Listed below are the volume per atom and formation energy of 7 crystals that contain hafnium, as calculated with WC in Quantum ESPRESSO. No calculation is needed for the mean atomic mass, which follows from the formula alone.

```
crystal    structure  mean atomic mass (u)  volume per atom (Å³)  formation energy (eV/atom)
HfSiC2        P6_3mc                 57.65                 13.09                      -0.035
HfCr2       P6_3/mmc                 94.16                 14.40                      -0.087
HfNbMo2C2       P3m1                 81.22                 13.48                      -0.436
HfTaC2        P4/mmm                 95.87                 11.60                      -0.877
HfN        rock salt                 96.25                 11.44                      -1.932
HfGeO4        P4/mmm                 52.52                 10.00                      -2.193
HfSnO4        P4/mmm                 60.20                 10.88                      -2.450
```

As a tendency, formation energy and volume per atom rise together. Entries with a higher formation energy generally show a larger volume per atom. For HfSiC2 and HfCr2 the tendency is reversed: formation energy -0.035 eV/atom against -0.087 eV/atom, volume per atom 13.09 Å³ against 14.40 Å³, so HfSiC2 has the higher formation energy but the smaller volume per atom.

Averaged over the 3 crystals that contain carbon, the formation energy is -0.449 eV/atom, against -1.665 eV/atom for the rest. Of all entries, HfSiC2 has the highest formation energy (-0.035 eV/atom) and HfSnO4 the lowest (-2.450 eV/atom).